Calculated minimum optical phonon frequency and maximum zone-centre phonon frequency without LO shift for crystals of space group Fm-3m

The following table gives calculated minimum optical phonon frequency and maximum zone-centre phonon frequency without LO shift for 9 crystals of space group Fm-3m. The calculations used PET-OMAD-S and were carried out with UPET. The mean atomic mass is determined by the formula and is therefore independent of the method used.

| crystal | min. optical phonon at Γ (cm⁻¹) | max. phonon at Γ, no LO shift (cm⁻¹) | mean atomic mass (u) |
|---|---|---|---|
| K2TaPO6 | 200.23 | 873.28 | 38.61 |
| K2TaAsO6 | 179.38 | 839.18 | 43.01 |
| K2TaSbO6 | 138.41 | 854.72 | 47.69 |
| Rb2NbCl6 | 39.16 | 327.47 | 52.95 |
| Rb2SnCl6 | 23.49 | 299.88 | 55.82 |
| Li2TlBiCl6 | -146.51 | 272.87 | 63.99 |
| ScPb2PS6 | -154.99 | 408.61 | 68.27 |
| Cs2TaBiS6 | -74.89 | 409.47 | 84.81 |
| Cs2PdBr6 | 42.28 | 256.58 | 94.63 |

In general, a higher maximum zone-centre phonon frequency without LO shift is accompanied by a lower mean atomic mass, with some exceptions. Cs2TaBiS6 and Rb2SnCl6 run against the tendency: with a maximum zone-centre phonon frequency without LO shift of 409.47 cm⁻¹ against 299.88 cm⁻¹, Cs2TaBiS6 has the higher maximum zone-centre phonon frequency without LO shift, whereas its mean atomic mass, 84.81 u against 55.82 u, is higher. Where a phonon frequency in the table is negative, it should be read as an imaginary frequency. This indicates that the structure is unstable in the form considered.